**Data for crystals of space group I4/mcm: elastic constant C33 and elastic constant C12**

The table lists the elastic constant C33 and elastic constant C12 of 12 crystals of space group I4/mcm, calculated with PET-OMat-S in UPET 0.3.1. The column of mean atomic mass is obtained directly from the composition.

| crystal | C33 (GPa) | mean atomic mass (u) | C12 (GPa) |
|---|---|---|---|
| InTlTe2 | 46.71 | 143.60 | 15.2 |
| PtPb2 | 87.18 | 203.16 | 59.2 |
| Mn2P | 154.58 | 46.95 | 83.1 |
| CuSi2 | 164.87 | 39.91 | 67.9 |
| Fe5SnB2 | 167.82 | 52.44 | 101.6 |
| Co2Ni | 307.88 | 58.85 | 221.1 |
| Ta2Ag | 309.09 | 156.59 | 165.0 |
| MnCo2 | 312.45 | 57.60 | 192.5 |
| CoMo2 | 369.47 | 83.61 | 201.3 |
| CuIr2 | 392.36 | 149.33 | 216.9 |
| Ta5SiB2 | 444.84 | 119.31 | 111.0 |
| Ta2Pt | 510.52 | 185.66 | 199.0 |

Crystals with a higher elastic constant C12 tend to have a higher elastic constant C33. Counter to this, Co2Ni combines a higher elastic constant C12 than Ta5SiB2 (221.1 GPa against 111.0 GPa) with a lower elastic constant C33 (307.88 GPa against 444.84 GPa).